# Films with (100) faces compared by band gap and electron affinity

The table lists band gap and electron affinity for 13 films with (100) faces, all calculated at the PBEsol level with the unnamed plane-wave code.

```
crystal,crystal structure,film,band gap (eV),electron affinity (eV)
Ba2MgAs2(100),Cmc2_1,4.5 Å,1.05,1.495
Sr2TiO4(100),I4/mmm,5.8 Å,1.99,1.913
SrCu2SiS4(100),I-42m,15.3 Å,1.41,3.381
SiGe2Sn(100),Pmn2_1,"10.3 Å, H-capped",0.86,3.603
KAgSb2S4(100),C2,10.2 Å,1.37,3.671
SiGeO4(100),P2_1,4.3 Å,4.28,4.020
Mg2AlAgS4(100),I-42m,11.3 Å,1.61,4.687
Ag2S3(100),Fdd2,9.0 Å,0.73,4.721
Zn3Hg3Se4S2(100),–,"11 Å, S at the surface",0.90,4.779
InTlS2(100),I4/mcm,11.6 Å,0.95,4.816
TiO2(100),Pbcn,6.8 Å,2.57,5.242
SnSiO4(100),P-42_1m,8.9 Å,1.94,5.669
HgSO4(100),Pmn2_1,13.1 Å,1.54,6.023
```

For these entries, band gap and electron affinity appear unrelated. Between Ba2MgAs2(100) (1.495 eV) and HgSO4(100) (6.023 eV) lies the whole spread of electron affinity in this table.